Crystals of space group P6/mmm: calculated elastic constant C33 and elastic constant C13

For 14 crystals of space group P6/mmm, the elastic constant C33 and elastic constant C13 were calculated with PBEsol using VASP 6.6.1, and the results are given below.

```
crystal,C33 (GPa),C13 (GPa)
SrHg2,34.1,22.31
BaSi2,100.4,32.34
LaAl3Ag2,181.8,58.36
In2Ni3Sb,208.8,70.67
In2Ni3Sn,220.3,63.94
InNi,225.2,62.43
BaPd5,226.8,96.77
LaH2F,241.2,9.13
LaPd5,243.0,107.82
SrPd5,249.0,96.19
CaPd5,268.3,94.43
Nb,383.9,97.00
Ta,449.6,89.74
HfNb3B8,460.6,181.88
```

The elastic constant C13 ranges from 9.13 GPa for LaH2F to 181.88 GPa for HfNb3B8. As a tendency, the elastic constant C13 grows with the elastic constant C33 across these crystals. LaH2F has a higher elastic constant C33 than In2Ni3Sb (241.2 GPa against 208.8 GPa), yet its elastic constant C13 is lower: 9.13 GPa against 70.67 GPa. The elastic constant C13 of LaH2F is 9.13 GPa and that of LaPd5 is 107.82 GPa, although their elastic constant C33 is nearly the same: 241.2 GPa against 243.0 GPa.